For 8 crystals that contain phosphorus, the minimum direct gaps were calculated with PBEsol0. The calculations were run in PySCF 2.15.1, and the results are collected in the table below. Structural relaxation preceded these calculations and was done with r2SCAN. The mean atomic mass is not a calculated result. It follows directly from the chemical formula.

| crystal | mean atomic mass (u) | minimum direct gap (eV) |
|---|---|---|
| Al3AsP2 (P3m1) | 36.3 | 3.932 |
| Al3InAsP3 (Pmm2) | 45.5 | 2.879 |
| Al3InP3N (Pmm2) | 37.8 | 2.322 |
| Al3InSbP3 (Pmm2) | 51.3 | 2.174 |
| B4SbAsP2 (Pmm2) | 37.7 | 2.137 |
| AlIn3As2P2 (C2) | 72.9 | 1.849 |
| AlIn2SbP2 (I-4m2) | 73.4 | 1.617 |
| AlIn2SbP2 (Imm2) | 73.4 | 1.508 |

Where the mean atomic mass is higher, the minimum direct gap is mostly smaller. The tendency does not hold for Al3InAsP3 and B4SbAsP2: Al3InAsP3 has the higher mean atomic mass, 45.5 u against 37.7 u, but a larger minimum direct gap, 2.879 eV against 2.137 eV. The mean minimum direct gap is 1.859 eV for the 4 crystals that contain antimony. It is 2.745 eV for all other crystals in the table.

Such calculations do not establish that the crystals can be made. Some of them have been described only on paper.